### Log entry, crystals that contain copper: minimum optical phonon frequency and volume per atom

This table holds the minimum optical phonon frequency and volume per atom for 12 crystals that contain copper. None of it is measured: the numbers were computed with SevenNet-l3i5, using SevenNet. We list the mean atomic mass for reference only, since it comes from the formula and not from the calculations.

```
crystal            mean atomic mass (u)  min. optical phonon at Γ (cm⁻¹)  volume per atom (Å³)
Hf2Cu (I4/mmm)                      140                            96.52                  18.7
Cu2PtRh (R3m)                       106                            65.00                  13.7
CuPd2Sn (P4/mmm)                     99                            72.43                  15.9
Cu2AgSn (Heusler)                    88                            85.93                  16.2
GaCoCuSb (Pmc2_1)                    78                            69.25                  15.8
Al2CuIr (Cmmm)                       77                            52.63                  16.4
Ga2Cu9Au (P3m1)                      76                            20.12                  13.2
CuBiCl4 (Cmmm)                       69                           −71.57                  27.6
Al5CuPt (Cm)                         56                            67.28                  15.3
Al6CoNiCu4 (P2/m)                    44                           −47.74                  13.3
Al3CoNiCu (Amm2)                     44                            20.21                  12.3
AlInCu2O4 (P2/m)                     42                            31.05                  12.1
```

No crystal in the table has a minimum optical phonon frequency above that of Hf2Cu (96.52 cm⁻¹) or below that of CuBiCl4 (−71.57 cm⁻¹). Crystals with a higher minimum optical phonon frequency tend to have a higher mean atomic mass as well, though this is a tendency and not a strict rule. An exception to watch for is AlInCu2O4. Its minimum optical phonon frequency of 31.05 cm⁻¹ is above the −71.57 cm⁻¹ of CuBiCl4, and still its mean atomic mass (42 u) is lower than that of CuBiCl4 (69 u).

Phonon frequencies below zero in this table are imaginary frequencies. They mean the structure is not stable in this form, so do not treat it as a finished result.